Table contents: volume per atom, bulk modulus, shear modulus and minimum optical phonon frequency of 16 crystals of three elements, from SevenNet-0 calculations performed with SevenNet 0.13.0.

| crystal | structure | volume per atom (Å³) | bulk modulus (GPa) | shear modulus (GPa) | min. optical phonon at Γ (cm⁻¹) |
|---|---|---|---|---|---|
| ZrTa2Ga9 | C2/m | 16.608 | 107 | 23.0 | 37.3 |
| ZrNb3N4 | P-6m2 | 11.210 | 305 | 96.3 | 99.6 |
| TaNbC | R3m | 14.217 | 235 | 66.5 | 139.0 |
| Zn2TeSe | Pmn2_1 | 26.531 | 48 | 16.3 | 40.4 |
| Al4SnO8 | C2/m | 10.882 | 152 | 76.6 | 129.3 |
| Hf3Ge3N8 | R3 | 13.682 | 157 | 40.0 | 75.9 |
| Ta2Co12P7 | P-6 | 11.398 | 216 | 47.1 | −51.7 |
| NiIrSi2 | Pmm2 | 12.795 | 230 | 57.0 | 109.9 |
| Mg2Cu3O5 | I-4m2 | 11.836 | 105 | 19.5 | 62.3 |
| Co3NiPt | P3m1 | 12.990 | 180 | 29.3 | 82.5 |
| Ga3CoCu | P3m1 | 14.468 | 110 | 26.4 | 91.1 |
| Pd3RuSi8 | Pm-3m | 15.999 | 129 | 10.3 | −30.1 |
| ZnNiAg | P-62m | 14.477 | 114 | 17.7 | 73.1 |
| ErTaC2 | R-3m | 13.104 | 194 | 100.3 | 102.2 |
| YAlO3 | R3m | 12.133 | 169 | 68.4 | 184.7 |
| HfTi6N7 | C2/m | 9.941 | 283 | 129.7 | 112.9 |

The shear modulus of HfTi6N7, 129.7 GPa, is the maximum of the set. The minimum, 10.3 GPa, belongs to Pd3RuSi8. The data show a general trend of bulk modulus rising with shear modulus. Compared with Ta2Co12P7, Al4SnO8 has a higher shear modulus (76.6 GPa against 47.1 GPa), while its bulk modulus is lower (152 GPa against 216 GPa). A further deviation occurs for ZrTa2Ga9 and Pd3RuSi8. With shear modulus values of 23.0 GPa and 10.3 GPa, ZrTa2Ga9 has the higher shear modulus, yet its bulk modulus (107 GPa) is lower than that of Pd3RuSi8 (129 GPa). For the subset of 3 crystals that contain nitrogen, the mean shear modulus is 88.7 GPa. For the remaining crystals it is 43.0 GPa. Convention: imaginary phonon frequencies appear as negative numbers in the table. Any such value signals that the structure is not stable as given.